# Calculated maximum atomic spin moment and density of states near the Fermi level of films with (010) faces

Using GPAW 26.7.0 at the PBEsol level, I obtained the maximum atomic spin moment and density of states near the Fermi level for 8 films with (010) faces, as tabulated below. All structures were relaxed with PBE prior to the calculations reported here.

```
crystal        crystal structure                     film  max. spin moment of an atom (μB)  DOS within 0.2 eV of the Fermi level (states/eV per atom)
FeCo(010)                      –  10 Å, Fe at the surface                               2.8                                                      0.920
Fe3Co(010)                  Cmmm                    8.1 Å                               2.7                                                      0.919
Fe3Co5W2(010)                  –   10 Å, W at the surface                               2.7                                                      1.239
Co2Rh(010)                  Immm                    3.6 Å                               1.9                                                      1.538
FeB(010)                    Pnma                    5.9 Å                               1.6                                                      0.972
TaVSe4(010)                 Cmmm                    8.9 Å                               1.6                                                      0.718
MgCu2O3(010)                Pmmn                    9.5 Å                               0.3                                                      0.474
Ti2CuSi(010)                   –   7 Å, Cu at the surface                               0.0                                                      1.123
```

At the upper end of the maximum atomic spin moment values lies FeCo(010) with 2.8 μB. At the lower end lies Ti2CuSi(010) with 0.0 μB. The maximum atomic spin moment does not follow the density of states near the Fermi level in any clear way here. I find a mean maximum atomic spin moment of 2.5 μB for the 4 crystals that contain cobalt, and of 0.9 μB for all others.